Crystals with the zinc-blende structure compared by volume per atom and band gap

The rows hold 8 crystals with the zinc-blende structure. Their volume per atom and band gap are calculated values, obtained with r2SCAN0 in VASP. Mean atomic masses follow from the formulas. They are not results of the calculations.

```
crystal,volume per atom (Å³),mean atomic mass (u),band gap (eV)
GaSb,28.24,95.74,1.83
AlN,10.25,20.49,5.71
BeS,14.32,20.54,5.03
HgS,25.55,116.33,1.25
GaP,19.97,50.35,3.06
InP,25.26,72.90,2.45
ScN,14.45,29.48,4.63
BeO,6.74,12.51,10.03
```

Where the volume per atom is larger, the band gap is mostly smaller. One exception is GaSb. Its volume per atom is larger than that of HgS, 28.24 Å³ against 25.55 Å³. Yet its band gap is larger, 1.83 eV against 1.25 eV. No crystal in the table exceeds GaSb in volume per atom, at 28.24 Å³. None falls below BeO, at 6.74 Å³.